Scope: 13 point defects in crystals that contain calcium. Quantities: change in volume per atom, maximum gap near the Fermi level, distance to the site's neighbours and maximum atomic spin moment. All were calculated with PBEsol in the unnamed plane-wave code.

\begin{tabular}{lrrrrrr}
\hline
crystal & crystal structure & defect & change in volume (\%) & max. gap near the Fermi level (eV) & mean distance to neighbours (Å) & max. spin moment of an atom (μB) \\
\hline
CaWO4 & I4\_1/a & 12.5\% Bi & 0.634 & 3.6 & 2.4440 & 0.137 \\
CaMo2PbO8 & I-4 & 3.12\% Cl & 2.313 & 1.9 & 2.3768 & 0.357 \\
CaF2 & fluorite & O-doped, cell of 48 atoms & 0.277 & 5.9 & 2.3673 & 0.789 \\
Ca2Nb2O7 & Fd-3m & Na-doped, cell of 44 atoms & 0.087 & 2.1 & 2.3606 & 0.332 \\
CaO2 & C2/c & 12.5\% Y & 0.221 & 1.5 & 2.3446 & 0.209 \\
Ca2SnO4 & Pbam & C-doped, cell of 56 atoms & 1.038 & 1.0 & 2.1028 & 1.155 \\
CaSnO3 & R-3 & Ga-doped, cell of 40 atoms & -1.088 & 3.1 & 2.0324 & 0.110 \\
Ca2Sn3O8 & C2/m & Ga-doped, cell of 26 atoms & -1.907 & 2.6 & 2.0084 & 0.143 \\
CaGe2O5 & P-1 & Ga-doped, cell of 32 atoms & 1.432 & 2.8 & 1.9757 & 0.219 \\
CaTiO3 & Pnma & V-doped, cell of 40 atoms & -0.560 & 1.9 & 1.9146 & 0.620 \\
CaZnC2O6 & R-3 & Al-doped, cell of 40 atoms & 1.262 & 3.8 & 1.7688 & 0.129 \\
CaFeP2O7 & P-1 & Si-doped, cell of 44 atoms & 0.393 & 0.6 & 1.6361 & 3.510 \\
CaCO3 & R-3c & F-doped, cell of 40 atoms & 0.384 & 4.4 & 1.5129 & 0.228 \\
\hline
\end{tabular}

No clear link between the maximum atomic spin moment and the change in volume per atom appears in these results. The change in volume per atom ranges from -1.907 % for Ga-doped Ca2Sn3O8 to 2.313 % for CaMo2PbO8 with 3.12% Cl. Grouped by whether they contain tin: mean change in volume per atom is -0.652 % for the 3 that do and 0.644 % for those that do not.